We calculate the mean nearest-neighbour distance, band gap and density of 10 crystals that contain oxygen with PBE, running GPAW, and collect the results in this table. We derive the mean atomic mass from the chemical formula, not from the calculations.

| crystal | mean nearest-neighbour distance (Å) | band gap (eV) | mean atomic mass (u) | density (g/cm³) |
|---|---|---|---|---|
| K4BiSbO5 (Amm2) | 2.283 | 0.00 | 51.56 | 3.8 |
| BaFeCO2 (P4/mmm) | 2.145 | 0.00 | 47.44 | 6.0 |
| SrCaTi2O6 (Cmcm) | 2.082 | 2.07 | 31.94 | 4.5 |
| CaCuSO (Pmmm) | 2.264 | 0.00 | 37.92 | 3.7 |
| Ti2SnPbO6 (R-3) | 2.010 | 2.00 | 51.76 | 5.4 |
| Al2SiO5 (C2/c) | 1.804 | 5.43 | 20.26 | 3.8 |
| Zn4TeSeO2 (P-42m) | 2.205 | 0.00 | 62.51 | 5.7 |
| NiPO4 (P3_121) | 1.609 | 0.28 | 25.61 | 3.1 |
| Ag2O (antifluorite) | 2.506 | 0.00 | 77.25 | 7.9 |
| BaSrHfTiO6 (Cm) | 2.177 | 2.45 | 54.73 | 6.7 |

In most cases, a crystal whose mean nearest-neighbour distance is larger also has a higher mean atomic mass. CaCuSO and Ti2SnPbO6 run against this tendency: CaCuSO has the larger mean nearest-neighbour distance (2.264 Å against 2.010 Å), yet its mean atomic mass is lower (37.92 u against 51.76 u). At 2.506 Å, the mean nearest-neighbour distance of Ag2O is the largest in the table. NiPO4 sits at the other end with 1.609 Å.